The table below lists the c-axis product of resistivity and mean free path, c-axis Drude plasma energy, Poisson's ratio and formation energy of 9 crystals that contain tungsten, as calculated with PBEsol in the unnamed code.

```
crystal,c-axis product of resistivity and mean free path (×10⁻¹⁶ Ω m²),c-axis Drude plasma energy (eV),Poisson's ratio,formation energy (eV/atom)
VWSi4 (P4/mmm),30.941,2.593,0.17,-0.50
Hf2WCN2 (P3m1),41.346,1.936,0.24,-0.94
Ta2WCN2 (P-6m2),241.624,0.812,0.25,-0.76
Nb2WCN2 (P-6m2),140.131,1.112,0.25,-0.75
HfWMoC3 (P3m1),9.523,5.099,0.28,-0.29
W2MoN3 (P-6m2),6.266,7.077,0.31,-0.37
AlWC2 (P3m1),12.400,3.708,0.35,0.35
ZrWC (P3m1),31.289,1.745,0.37,-0.39
VWC2 (P-4m2),9.468,4.832,0.39,0.29
```

Among the crystals in the table, AlWC2 has the highest formation energy, at 0.35 eV/atom, while Hf2WCN2 has the lowest, at −0.94 eV/atom. As a rule, those crystals whose c-axis product of resistivity and mean free path is larger have a formation energy that is lower. Not every crystal fits. AlWC2 has a larger c-axis product of resistivity and mean free path than W2MoN3 (12.400 ×10⁻¹⁶ Ω m² against 6.266 ×10⁻¹⁶ Ω m²), but a higher formation energy (0.35 eV/atom against −0.37 eV/atom). A mean formation energy of −0.70 eV/atom is found for the 4 entries that contain nitrogen, against −0.11 eV/atom for the rest of the table. A similar c-axis product of resistivity and mean free path does not imply a similar formation energy: HfWMoC3 and VWC2 have c-axis products of resistivity and mean free path of 9.523 ×10⁻¹⁶ Ω m² and 9.468 ×10⁻¹⁶ Ω m² but formation energies of −0.29 eV/atom and 0.29 eV/atom.